Calculations with revPBE in SIESTA gave the ionisation energy and electron affinity of 17 films with (11-20) faces. These values are collected in the table. Relaxation of the structures was done first, with PBEsol.

\begin{tabular}{lrrrr}
\hline
crystal & crystal structure & film & ionisation energy (eV) & electron affinity (eV) \\
\hline
Rb4PdPtC4(11-20) & P-3m1 & 10.7 Å & 1.64 & 0.41 \\
LiMoO2(11-20) & R-3m & 5.5 Å & 2.87 & 2.75 \\
CaFeSO(11-20) & P6\_3mc & 9.3 Å & 3.36 & 3.23 \\
ScAlInN3(11-20) & P3m1 & 9.4 Å & 3.86 & 3.41 \\
VAlC2(11-20) & P6\_3mc & 8.2 Å & 4.19 & 3.75 \\
LuYO3(11-20) & P3m1 & 3.6 Å & 4.28 & 1.09 \\
AgInTe2(11-20) & R3m & 8.8 Å & 4.34 & 4.11 \\
MoSi3C4(11-20) & P3m1 & 6.2 Å & 4.41 & 4.26 \\
Si2Ge3Sn(11-20) & P3m1 & 8.1 Å, H-capped & 4.42 & 3.07 \\
MnCdTe2(11-20) & P-3m1 & 4.1 Å & 5.04 & 4.38 \\
B2PN(11-20) & P3m1 & 4.3 Å & 5.22 & 5.02 \\
ZnHgTeSe(11-20) & R3m & 8.6 Å & 5.26 & 3.94 \\
CdHgTeS(11-20) & R3m & 4.4 Å & 5.36 & 3.25 \\
GaAl3N4(11-20) & P3m1 & 7.8 Å & 5.47 & 2.91 \\
HgCdSe2(11-20) & P3m1 & 6.5 Å & 5.59 & 3.86 \\
ScZnAlO4(11-20) & R3m & 8.0 Å & 5.61 & 2.24 \\
GaAlN2(11-20) & P3m1 & 6.3 Å & 5.65 & 3.25 \\
\hline
\end{tabular}

The ionisation energy ranges from 1.64 eV for Rb4PdPtC4(11-20) to 5.65 eV for GaAlN2(11-20). No clear trend links the electron affinity to the ionisation energy in these crystals. Compare LuYO3(11-20) and AgInTe2(11-20). Their ionisation energy is close, at 4.28 eV and 4.34 eV. Their electron affinity is far apart, at 1.09 eV and 4.11 eV. 3 crystals in the table contain carbon. Their mean ionisation energy is 3.41 eV. The others average 4.74 eV.